# Work function and density of states near the Fermi level of films with (11-20) faces from calculation

The following table reports calculated work function and density of states near the Fermi level for 7 films with (11-20) faces, obtained with r2SCAN+SOC in the unnamed plane-wave code. The geometries underlying these results were relaxed with PBE in a preceding step.

```
crystal         crystal structure   film  work function (eV)  DOS within 0.2 eV of the Fermi level (states/eV per atom)
TaN(11-20)                WC type  4.4 Å               4.269                                                        0.9
AuPdSn2(11-20)              P-3m1  8.5 Å               4.523                                                        0.6
TaMoCN(11-20)                P3m1  4.4 Å               4.013                                                        0.4
SiGe2Pb(11-20)               P3m1  8.5 Å               4.314                                                        0.3
AlAg(11-20)                  R-3m  7.4 Å               4.405                                                        0.3
WSi3C4(11-20)                P3m1  7.8 Å               4.828                                                        0.2
Ag2F(11-20)             CdI2 type  6.1 Å               4.658                                                        0.1
```

The work function and the density of states near the Fermi level are inversely correlated: where the work function is larger, the density of states near the Fermi level is usually lower. Comparing AuPdSn2(11-20) and SiGe2Pb(11-20) shows a deviation from this behaviour, since AuPdSn2(11-20) combines a larger work function (4.523 eV against 4.314 eV) with a density of states near the Fermi level that is higher (0.6 states/eV per atom against 0.3 states/eV per atom). Of all entries, the work function is largest for WSi3C4(11-20), at 4.828 eV, and smallest for TaMoCN(11-20), at 4.013 eV.